### Calculated mean nearest-neighbour distance and surface energy of films that contain nickel

I've put the mean nearest-neighbour distance and surface energy of 7 films that contain nickel into the table below. The figures come from PET-OMat-S calculations run in UPET 0.3.1.

<table>
<tr><th>crystal</th><th>crystal structure</th><th>film</th><th>mean nearest-neighbour distance (Å)</th><th>surface energy (J/m²)</th></tr>
<tr><td>Mn2CoNi(110)</td><td>P4/mmm</td><td>6.1 Å</td><td>2.444</td><td>2.1</td></tr>
<tr><td>Ni2Si(001)</td><td>Pnma</td><td>7.0 Å</td><td>2.295</td><td>2.1</td></tr>
<tr><td>LiAl2Ni(110)</td><td>Heusler</td><td>6.2 Å</td><td>2.514</td><td>1.2</td></tr>
<tr><td>CoNiSi2Ge2(11-20)</td><td>R-3m</td><td>7.7 Å</td><td>2.353</td><td>1.2</td></tr>
<tr><td>Ni3S2(0001)</td><td>R32</td><td>14.0 Å</td><td>2.228</td><td>1.1</td></tr>
<tr><td>NiP(010)</td><td>Pbca</td><td>3.4 Å</td><td>2.193</td><td>0.6</td></tr>
<tr><td>NiS2(001)</td><td>Pnma</td><td>11.1 Å</td><td>2.190</td><td>0.3</td></tr>
</table>

The mean nearest-neighbour distance ranges from 2.190 Å for NiS2(001) up to 2.514 Å for LiAl2Ni(110). If you compare two crystals, the one with the larger mean nearest-neighbour distance usually has the higher surface energy as well. There are exceptions, such as LiAl2Ni(110) compared with Ni2Si(001). The mean nearest-neighbour distance is larger for LiAl2Ni(110), at 2.514 Å rather than 2.295 Å, and yet the surface energy is lower, at 1.2 J/m² rather than 2.1 J/m².